## Minimum direct gap and effective hole mass of crystals of two elements

The minimum direct gap and effective hole mass listed here for 8 crystals of two elements are calculated values (vdW-DF-cx, VASP).

```
crystal	minimum direct gap (eV)	hole mass (mₑ)
KN3 (R-3m)	4.57	2.36
MgS (wurtzite)	3.43	0.67
Li2Se (antifluorite)	3.33	0.59
SiC (zinc blende)	4.50	0.49
ZnS (wurtzite)	2.15	0.43
CdS (wurtzite)	1.09	0.32
PbS (P6_3/mmc)	1.35	0.27
SnC (zinc blende)	0.70	0.16
```

The minimum direct gap is largest for KN3 (4.57 eV) and smallest for SnC (0.70 eV). In this table, a larger effective hole mass usually comes with a larger minimum direct gap. An exception: MgS has a larger effective hole mass than SiC (0.67 mₑ against 0.49 mₑ), yet its minimum direct gap is smaller (3.43 eV against 4.50 eV).